Computed mean nearest-neighbour distance, work function and band gap for films that contain gallium

This table collects calculated mean nearest-neighbour distance, work function and band gap for 14 films that contain gallium, obtained with PBEsol in the unnamed plane-wave code.

```
crystal             crystal structure                     film  mean nearest-neighbour distance (Å)  work function (eV)  band gap (eV)
Hf2GaCd(110)                        –   9 Å, Ga at the surface                               2.9397               3.919          0.000
Zr2Ga(101)                     I4/mcm                    4.2 Å                               2.7925               3.906          0.000
GaInSb2(010)                       Cm                    8.6 Å                               2.7831               4.362          0.000
Ga3In2Sb5(11-20)                  R3m                    6.7 Å                               2.6976               4.603          0.000
TiGa3(111)                 Cu3Au type                   11.4 Å                               2.6905               4.346          0.000
ScZrGa2Ge2(010)                  Amm2                    3.9 Å                               2.6838               4.037          0.000
Ga3Au2Sb(111)                       –  14 Å, Sb at the surface                               2.6457               4.323          0.000
Y3Ga3Pd2Pt4(10-10)                  –  11 Å, Pd at the surface                               2.6376               3.562          0.000
NaLiGa8(010)                     C2/m                    6.3 Å                               2.6365               3.983          0.000
HfTiGa2As2(100)                    C2                    8.9 Å                               2.6319               4.295          0.000
Ti2GaPt2Sb(110)                 I-42d                   10.7 Å                               2.5382               4.259          0.000
GaFe6Sn(0001)                       –   8 Å, Ga at the surface                               2.4782               4.782          0.000
ScMnGa2Ni4(100)                     –   8 Å, Sc at the surface                               2.4470               3.913          0.000
Ti2GaC(10-10)                P6_3/mmc                   13.2 Å                               2.2387               3.809          0.000
```

In this set, the mean nearest-neighbour distance does not follow the work function in any clear way. Hf2GaCd(110) has the largest mean nearest-neighbour distance in the set, 2.9397 Å, while Ti2GaC(10-10) has the smallest mean nearest-neighbour distance, 2.2387 Å.